Calculated Fermi velocities of crystals of the CsCl type

Calculations with PBEsol, performed in VASP 6.6.1, provide the Fermi velocities of 12 crystals of the CsCl type, which are shown in the table. Before these calculations, the structures had been relaxed with PBE. The mean atomic mass is not a result of the calculations. It follows directly from the chemical formula.

```
crystal  mean atomic mass (u)  mean Fermi velocity (×10⁵ m/s)
WMo                       140                           5.750
RuMo                       99                           3.261
CuPd                       85                           3.609
FeRh                       79                           2.960
FeRu                       78                           3.664
AlRh                       65                           5.414
AlRu                       64                           5.491
ZnNi                       62                           4.441
TiCu                       56                           1.922
AlCu                       45                           9.045
AlCo                       43                           2.831
AlFe                       41                           3.039
```

In this table, the Fermi velocity and the mean atomic mass show no clear relation to each other. Of all the entries, TiCu shows the lowest Fermi velocity and AlCu the highest, with values of 1.922 ×10⁵ m/s and 9.045 ×10⁵ m/s respectively.